Comparing density, density of states near the Fermi level and lattice parameter a in crystals of space group P6_3/mmc that contain carbon

The table below collects the density, density of states near the Fermi level and lattice parameter a for 7 crystals of space group P6_3/mmc that contain carbon, computed with vdW-DF-cx in VASP 6.6.1. One column doesn't come from the calculations at all. The mean atomic mass follows directly from each formula.

```
crystal	density (g/cm³)	DOS within 0.2 eV of the Fermi level (states/eV per atom)	mean atomic mass (u)	a (Å)
Cr2AlC	5.47	0.816	35.75	2.82
V2AlC	4.97	0.560	35.22	2.89
Ti2SnC	6.41	0.469	56.61	3.15
Ti2GeC	5.68	0.402	45.09	3.07
Ti2AlC	4.08	0.345	33.68	3.05
Zr2AlC	5.36	0.334	55.36	3.30
Hf2InC	11.61	0.251	120.95	3.30
```

Here's one grouping: 4 crystals that contain aluminium, with a mean lattice parameter a of 3.01 Å, and the others, with a mean of 3.17 Å. Most of the time, the crystal with the larger lattice parameter a is the one with the lower density of states near the Fermi level. Not every pair fits. With 3.15 Å, Ti2SnC has a larger lattice parameter a than Ti2AlC (3.05 Å), and still its density of states near the Fermi level of 0.469 states/eV per atom is higher than that of Ti2AlC, 0.345 states/eV per atom.